Values of band gap, volume per atom and effective electron mass in a set of crystals of space group Fd-3m that contain oxygen

All entries in the table come from r2SCAN calculations in VASP 6.6.1 and give the band gap, volume per atom and effective electron mass of 11 crystals of space group Fd-3m that contain oxygen.

```
crystal   band gap (eV)  volume per atom (Å³)  electron mass (mₑ)
TaTlO3              0.6                15.206                 0.3
Si2Bi2O7            3.1                10.953                 0.4
Si2Sb2O7            2.3                10.437                 0.4
Sn2Sb2O7            2.4                13.227                 0.4
Sc2Sn2O7            3.6                11.814                 0.4
AgNbO3              1.3                14.126                 0.5
SiO2                6.0                16.904                 0.6
LiTaO3              3.2                13.772                 0.7
Sc2Zr2O7            2.3                12.122                 0.7
La2Zr2O7            4.5                14.362                 1.1
Y2Si2O7             5.5                10.110                 1.3
```

SiO2 has the largest volume per atom (16.904 Å³) and Y2Si2O7 the smallest volume per atom (10.110 Å³). The values of volume per atom scatter without a clear dependence on effective electron mass.